For 14 crystals that contain oxygen we list here the density and volume per atom, which were obtained from calculations with PET-OMAD-S, carried out in UPET 0.3.1.

```json
[
  {"crystal": "CuBiTeO", "structure": "P4/nmm", "density (g/cm³)": 9.1, "volume per atom (Å³)": 19.06},
  {"crystal": "ZrSnPb2O6", "structure": "R3m", "density (g/cm³)": 8.5, "volume per atom (Å³)": 14.11},
  {"crystal": "ZrTiPb2O6", "structure": "I4mm", "density (g/cm³)": 8.1, "volume per atom (Å³)": 13.32},
  {"crystal": "KTaO3", "structure": "cubic perovskite", "density (g/cm³)": 7.0, "volume per atom (Å³)": 12.66},
  {"crystal": "BaSrHfTiO6", "structure": "Pmmm", "density (g/cm³)": 6.9, "volume per atom (Å³)": 13.09},
  {"crystal": "La2CuO4", "structure": "I4/mmm", "density (g/cm³)": 6.8, "volume per atom (Å³)": 14.19},
  {"crystal": "GeSn3O8", "structure": "Pmmm", "density (g/cm³)": 6.7, "volume per atom (Å³)": 11.52},
  {"crystal": "MgZnGe2O6", "structure": "R3", "density (g/cm³)": 5.6, "volume per atom (Å³)": 9.86},
  {"crystal": "YNbO4", "structure": "Cmmm", "density (g/cm³)": 5.2, "volume per atom (Å³)": 13.11},
  {"crystal": "Na2MoSnO6", "structure": "R-3", "density (g/cm³)": 5.0, "volume per atom (Å³)": 11.73},
  {"crystal": "LiNb2HO6", "structure": "R3", "density (g/cm³)": 5.0, "volume per atom (Å³)": 9.58},
  {"crystal": "ZrTiO4", "structure": "I4_1/amd", "density (g/cm³)": 4.6, "volume per atom (Å³)": 12.17},
  {"crystal": "NaGaO2", "structure": "P6_3/mmc", "density (g/cm³)": 4.2, "volume per atom (Å³)": 12.36},
  {"crystal": "CO2", "structure": "P6_422", "density (g/cm³)": 3.0, "volume per atom (Å³)": 8.06}
]
```

The density broadly follows the volume per atom, so that crystals whose volume per atom is larger tend to have a density that is higher too. A departure from this tendency is seen for NaGaO2 and MgZnGe2O6. Of the two, NaGaO2 has the larger volume per atom, 12.36 Å³ compared with 9.86 Å³, whereas its density, 4.2 g/cm³, is lower than the 5.6 g/cm³ of MgZnGe2O6.

The density of a crystal is the mean atomic mass divided by the volume per atom. With the mass in u and the volume in Å³, multiplying this ratio by 1.6605 gives the density in g/cm³. Of the crystals listed, CuBiTeO has the largest volume per atom, 19.06 Å³, and CO2 the smallest, at 8.06 Å³.